**Defect formation energy and maximum shift of a host atom in a set of point defects in crystals that contain molybdenum**

The 10 point defects in crystals that contain molybdenum in the table below are compared by their defect formation energy and maximum shift of a host atom, which were computed with MACE at the MACE-MPA-0 level.

```
crystal,crystal structure,defect,defect formation energy (eV),max. shift of a host atom (Å)
WMoS4,–,"Mo-on-W antisite, sheet, cell of 36 atoms",-0.1,0.01
MoN,P6_3mc,"He interstitial, cell of 33 atoms",0.6,0.10
MoTeS,–,"Te vacancy, sheet, cell of 35 atoms",1.2,0.22
WMo3N4,P-3m1,"N vacancy (next to 3 Mo and 3 W), cell of 31 atoms",1.4,0.06
HfCo4Mo,F-43m,"Co vacancy, cell of 23 atoms",1.7,0.19
RuMo,WC type,"Mo vacancy, +1.6% biaxial strain in the (0001) plane, cell of 35 atoms",2.0,0.04
TaW2MoSi8,P2/m,"Si vacancy (next to 1 Mo, 5 Si, 2 Ta and 2 W), cell of 23 atoms",2.0,0.11
W2MoN3,P-6m2,"B interstitial, +2% biaxial strain in the (0001) plane, cell of 25 atoms",3.0,1.33
MoTeSe,–,"Mo-on-Se antisite, sheet, cell of 36 atoms",3.7,0.25
MoP,Amm2,"Mo interstitial, +2% biaxial strain in the (10-10) plane, cell of 33 atoms",6.0,0.60
```

The maximum shift of a host atom and the defect formation energy appear to be linked, since a larger maximum shift of a host atom generally comes with a higher defect formation energy in this set. One exception can be seen when comparing the Te vacancy in MoTeS with the Mo vacancy in RuMo. Although the Te vacancy in MoTeS has the larger maximum shift of a host atom (0.22 Å against 0.04 Å), its defect formation energy of 1.2 eV is lower than that of the Mo vacancy in RuMo, which is 2.0 eV. The maximum shift of a host atom ranges from 0.01 Å for the Mo-on-W antisite in WMoS4, which has the smallest maximum shift of a host atom, up to 1.33 Å for the B interstitial in W2MoN3, which has the largest maximum shift of a host atom.